The density, formation energy and band gap were calculated for 16 crystals of three elements. The method is PBE+D4. The program is VASP.

```
crystal	structure	density (g/cm³)	formation energy (eV/atom)	band gap (eV)
Ca2BrCl3	P3m1	2.6	-2.5135	4.98
Al5CuS8	F-43m	3.1	-1.1391	1.51
CaIn2Si2	P4mm	4.0	0.0736	0.00
Ga3InS4	P3m1	4.2	-0.6669	1.28
GaInS2	R3m	4.4	-0.6238	0.93
Ba4Te3Se	Pm-3m	5.1	-1.8363	1.65
Ba2BeN2	I4/mmm	5.1	-0.8183	0.83
Ga3InSe4	P3m1	5.2	-0.5071	0.60
ZnCdSe2	P-4m2	5.4	-0.6008	0.80
Ga3InTe4	P3m1	5.6	-0.2684	0.00
Li2AgSb	Heusler	6.0	-0.4006	0.00
Cd3SeS2	C2	6.0	-0.5812	0.59
Ag3Br2Cl	P-3m1	6.3	-0.4705	0.71
BiTeI	P3m1	6.9	-0.5133	1.13
InCu2Ag	P4/mmm	9.5	0.0443	0.00
AgAuO	Cmme	10.1	-0.0312	0.46
```

Crystals with a larger band gap mostly have a lower formation energy. Compare Ag3Br2Cl and Cd3SeS2. Ag3Br2Cl has a larger band gap, 0.71 eV against 0.59 eV. Yet its formation energy is higher, −0.4705 eV/atom against −0.5812 eV/atom. BiTeI and Ba2BeN2 are another exception. BiTeI has the larger band gap (1.13 eV against 0.83 eV), but its formation energy is higher: −0.5133 eV/atom against −0.8183 eV/atom. Consider Ga3InS4 1.28 eV, Ga3InSe4 0.60 eV, Ga3InTe4 0.00 eV. One element goes down a group from each crystal to the next. The band gap falls every time.